## Table of mean nearest-neighbour distance and density for crystals that contain indium

The mean nearest-neighbour distance and density were calculated for 13 crystals that contain indium. The method is HISS. The program is the unnamed code. Mean atomic mass is fixed by the formula. It is not an output of the calculations.

| crystal | mean nearest-neighbour distance (Å) | mean atomic mass (u) | density (g/cm³) |
|---|---|---|---|
| Al3InN4 (Pmm2) | 1.909 | 31.47 | 4.618 |
| Sc2Al2InN5 (C2/m) | 2.083 | 32.87 | 5.329 |
| Al2In2P3N (Pmm2) | 2.199 | 48.82 | 4.138 |
| Al3InP4 (Pmm2) | 2.380 | 39.96 | 3.098 |
| Al3InAs4 (Pmm2) | 2.467 | 61.93 | 4.316 |
| ZnInPTe (R3m) | 2.469 | 84.69 | 5.261 |
| GaInAg2TeSe3 (P1) | 2.521 | 95.60 | 5.740 |
| AlInBSb3 (Imm2) | 2.530 | 86.32 | 5.401 |
| InNi4Sn2Sb (I4/mmm) | 2.547 | 88.60 | 8.435 |
| Al3InSb4 (Pmm2) | 2.677 | 85.35 | 4.686 |
| Ti2In (P6_3/mmc) | 2.754 | 70.18 | 6.449 |
| In2Cu (I4/mcm) | 2.771 | 97.73 | 8.248 |
| BaMgIn3 (I-4m2) | 3.067 | 101.22 | 5.731 |

- Crystals with a higher density mostly have a higher mean atomic mass.
- Sc2Al2InN5 is an exception. Its density is higher than that of Al3InAs4 (5.329 g/cm³ against 4.316 g/cm³). But its mean atomic mass is lower: 32.87 u against 61.93 u.
- Al3InAs4 is less dense than Sc2Al2InN5 because its atoms take up more room. The volumes per atom are 23.83 Å³ and 10.24 Å³. This outweighs the heavier atoms of Al3InAs4.
- Sc2Al2InN5 and AlInBSb3 are close in density (5.329 g/cm³ and 5.401 g/cm³). They are far apart in mean atomic mass (32.87 u and 86.32 u).